**Minimum direct gaps for a set of crystals of space group Imm2**

The following 6 crystals of space group Imm2 are listed with their minimum direct gaps, as calculated with SCAN in the program VASP 6.6.1. Before these calculations, the structures were relaxed with a different method, PBEsol. The mean atomic mass requires no calculation beyond the formula, so it is not a computed result.

| crystal | minimum direct gap (eV) | mean atomic mass (u) |
|---|---|---|
| ZnCd2Hg2Te5 | 0.21 | 133 |
| ZnCd2Hg2Se5 | 0.23 | 109 |
| ZnCd2Hg2S5 | 0.78 | 85 |
| YScGaN3 | 2.07 | 41 |
| Al7As2P3N2 | 0.63 | 33 |
| B3P2N | 1.31 | 18 |

On the whole, the crystals whose minimum direct gap is larger are those whose mean atomic mass is lower. The trend does not hold everywhere. Compared with Al7As2P3N2, ZnCd2Hg2S5 has a larger minimum direct gap (0.78 eV against 0.63 eV), but its mean atomic mass is higher (85 u against 33 u). A steady fall in minimum direct gap is seen in ZnCd2Hg2S5 0.78 eV, ZnCd2Hg2Se5 0.23 eV, ZnCd2Hg2Te5 0.21 eV, where one element moves down its group and the rest stays unchanged.